### Results for crystals of space group P4/mcc that contain oxygen: density and lattice parameter c

Using MACE 0.3.16 at the MACE-MPA-0 level, I obtained the density and lattice parameter c of 8 crystals of space group P4/mcc that contain oxygen, as listed below.

| crystal | density (g/cm³) | c (Å) |
|---|---|---|
| Sr2TiRuO6 | 5.6 | 7.91 |
| Sr2TiIrO6 | 6.8 | 7.96 |
| Sr2GaSbO6 | 6.0 | 8.07 |
| Sr2TiSnO6 | 5.6 | 8.14 |
| Sr2RuSnO6 | 6.2 | 8.15 |
| Sr2HfTiO6 | 6.3 | 8.18 |
| NbRuPb2O6 | 8.8 | 8.23 |
| Sr2HfTaO6 | 7.7 | 8.26 |

Crystals with a higher density mostly have a larger lattice parameter c as well. Not every pair follows this. For Sr2TiIrO6 the density is 6.8 g/cm³ and for Sr2TiSnO6 it is 5.6 g/cm³, so Sr2TiIrO6 has the higher density, yet the lattice parameter c of Sr2TiIrO6, 7.96 Å, is smaller than that of Sr2TiSnO6, 8.14 Å. I find the largest lattice parameter c for Sr2HfTaO6 (8.26 Å) and the smallest for Sr2TiRuO6 (7.91 Å).